### Distance to the site's neighbours, density of states near the Fermi level and change in volume per atom of selected gallium-doped crystals that contain silicon

Calculated values of distance to the site's neighbours, density of states near the Fermi level and change in volume per atom are tabulated for 14 gallium-doped crystals that contain silicon. The method is PBEsol and the unnamed program.

```
crystal      crystal structure                                                               defect  mean distance to neighbours (Å)  DOS within 0.4 eV of the Fermi level (states/eV per atom)  change in volume (%)
Co3Si                 P6_3/mmc                                           Ga-doped, cell of 24 atoms                           2.4754                                                      1.364                  2.93
ThCoSi3                   I4mm                                           Ga-doped, cell of 25 atoms                           2.3426                                                      0.398                  0.72
V3Si                     Pm-3n                                           Ga-doped, cell of 32 atoms                           2.6497                                                      1.252                  0.63
W3Si5Ge                   Fmm2                                           Ga-doped, cell of 27 atoms                           2.6541                                                      0.182                  0.62
CoNiSi2                 Pmc2_1                                           Ga-doped, cell of 32 atoms                           2.4676                                                      0.367                  0.57
Ti10Si3Ge3               P-62m                                           Ga-doped, cell of 32 atoms                           2.7415                                                      0.712                  0.53
TaNbWSi6                    P2                                           Ga-doped, cell of 36 atoms                           2.8272                                                      0.309                  0.52
NiPtSiGe                Pmn2_1                                           Ga-doped, cell of 32 atoms                           2.6350                                                      0.324                  0.50
NiSi2                 fluorite                                           Ga-doped, cell of 24 atoms                           2.3856                                                      0.256                  0.44
HfTiSiC                     Pm                                           Ga-doped, cell of 32 atoms                           2.6043                                                      0.422                  0.41
ThTc2Si2                I4/mmm  Ga-doped, +1.6% biaxial strain in the (001) plane, cell of 25 atoms                           2.5097                                                      0.884                  0.38
YSi2                  I4_1/amd                                           Ga-doped, cell of 54 atoms                           2.3715                                                      0.423                  0.18
Ti3Co3SiGe2                P-6                                           Ga-doped, cell of 27 atoms                           2.4781                                                      0.727                  0.15
SiGe4Sn5                   R3m                                           Ga-doped, cell of 30 atoms                           2.5996                                                      0.110                 −1.76
```

The extremes of change in volume per atom are Ga-doped Co3Si with 2.93 % and Ga-doped SiGe4Sn5 with −1.76 %. In this table the density of states near the Fermi level and the change in volume per atom show no clear relation. For the 4 crystals that contain cobalt, the mean change in volume per atom is 1.09 %. The remaining crystals give 0.24 %.